## Calculated maximum gap near the Fermi level and substitution energy for point defects in crystals that contain lead

We calculated the maximum gap near the Fermi level and substitution energy of 12 point defects in crystals that contain lead with PBEsol, using VASP, and list them in the table.

```
crystal      crystal structure                                                            defect  max. gap near the Fermi level (eV)  substitution energy (eV)
SiPbC2                    P3m1                                        Al-doped, cell of 48 atoms                                0.21                       0.0
Pb3SeS2                 I4/mmm                                        Cl-doped, cell of 30 atoms                                0.22                      -0.3
Pb5Se4S                   R-3m                                        Ga-doped, cell of 30 atoms                                0.25                       0.9
CdPb3Te4                  R-3m                                        Sb-doped, cell of 32 atoms                                0.33                       0.7
Si5PbC6                     Cm                                         P-doped, cell of 24 atoms                                0.44                       1.9
MgPbSeS                    R3m                                        Ga-doped, cell of 28 atoms                                0.46                       0.8
Nb4Co4Sn3Pb              P-43m                                        As-doped, cell of 24 atoms                                0.93                       0.0
CaMo2PbO8                  I-4                                        Nb-doped, cell of 24 atoms                                2.00                      -0.4
ZrTi2Pb3O9                  Pm                                        Ba-doped, cell of 30 atoms                                2.11                      -4.2
Ba2HfPbO6                Fm-3m                                        Sb-doped, cell of 40 atoms                                2.18                      -1.2
ScTaPb2O6                 Pmm2                                        Bi-doped, cell of 40 atoms                                2.37                       1.3
PbClF                     Pmmn  O-doped, −2% biaxial strain in the (100) plane, cell of 24 atoms                                3.02                       3.3
```

- Among these crystals, Al-doped SiPbC2 has the smallest maximum gap near the Fermi level, 0.21 eV, and O-doped PbClF the largest, 3.02 eV.
- In this table, the maximum gap near the Fermi level and the substitution energy show no clear relation to each other.
- The 4 crystals that contain oxygen have a mean maximum gap near the Fermi level of 2.17 eV, against 0.73 eV for the others.

Each defect is neutral, and its energy assumes that atoms are exchanged with the pure elements.